**Ionisation energy and band gap for a set of films that contain aluminium**

The following table gathers 9 films that contain aluminium, together with their ionisation energy and band gap as calculated at the RPBE level in Quantum ESPRESSO. The crystal structures used here had been relaxed beforehand with PBEsol.

```json
[
  {"crystal": "InAlSb2(11-20)", "crystal structure": "P3m1", "film": "11.2 Å", "ionisation energy (eV)": 4.7, "band gap (eV)": 0.89},
  {"crystal": "AlGaAsN(11-20)", "crystal structure": "P3m1", "film": "7.0 Å", "ionisation energy (eV)": 4.8, "band gap (eV)": 1.00},
  {"crystal": "AlGaPN(11-20)", "crystal structure": "P3m1", "film": "8.6 Å", "ionisation energy (eV)": 4.9, "band gap (eV)": 1.21},
  {"crystal": "AlSb(11-20)", "crystal structure": "wurtzite", "film": "10.9 Å", "ionisation energy (eV)": 4.9, "band gap (eV)": 1.14},
  {"crystal": "AlInAsP(010)", "crystal structure": "Cc", "film": "12.2 Å", "ionisation energy (eV)": 5.2, "band gap (eV)": 1.29},
  {"crystal": "AlGa2AsP2(010)", "crystal structure": "Imm2", "film": "7.8 Å", "ionisation energy (eV)": 5.3, "band gap (eV)": 1.19},
  {"crystal": "AlGa2P3(100)", "crystal structure": "I-4m2", "film": "7.7 Å", "ionisation energy (eV)": 5.5, "band gap (eV)": 1.33},
  {"crystal": "Al3GaO6(0001)", "crystal structure": "–", "film": "9 Å, Ga at the surface", "ionisation energy (eV)": 6.2, "band gap (eV)": 3.99},
  {"crystal": "Al2O3(11-20)", "crystal structure": "R-3", "film": "4.8 Å", "ionisation energy (eV)": 6.9, "band gap (eV)": 3.63}
]
```

As a rule, though not without exceptions, the crystals whose band gap is larger are also those whose ionisation energy is higher. Contrary to this tendency, AlGaPN(11-20) has a larger band gap than AlGa2AsP2(010) (1.21 eV against 1.19 eV), while its ionisation energy is lower (4.9 eV against 5.3 eV). As for the ionisation energy, the two ends of the range are marked by Al2O3(11-20) with 6.9 eV and by InAlSb2(11-20) with 4.7 eV.